**Band gaps for a set of crystals that contain sodium**

This table gives the band gaps of 10 crystals that contain sodium, as obtained from rSCAN calculations carried out in VASP. The crystal structures used here had been relaxed beforehand with PBE. The column with the mean atomic mass contains no calculated values. These follow from the formula of each crystal.

| crystal | structure | mean atomic mass (u) | band gap (eV) |
|---|---|---|---|
| RbNaHI | P4mm | 59.09 | 3.7 |
| NaLiTaO2 | P3m1 | 48.58 | 0.0 |
| NaLaO2 | R-3m | 48.47 | 4.5 |
| Na2TaNbO6 | P4/m | 41.58 | 2.3 |
| Na2Zn | I4/mcm | 37.12 | 0.0 |
| KNaNbVO6 | Pmmm | 30.19 | 0.7 |
| Na2CoNiO4 | P-3m1 | 28.45 | 0.0 |
| NaScO2 | R-3m | 24.99 | 4.5 |
| NaLiVO2 | Cm | 22.57 | 0.0 |
| NaNO2 | Imm2 | 17.25 | 2.8 |

Although the mean atomic mass of NaLiTaO2 (48.58 u) is close to that of NaLaO2 (48.47 u), the two differ clearly in band gap, with 0.0 eV and 4.5 eV. In this table, the mean atomic mass and the band gap show no clear relation to each other.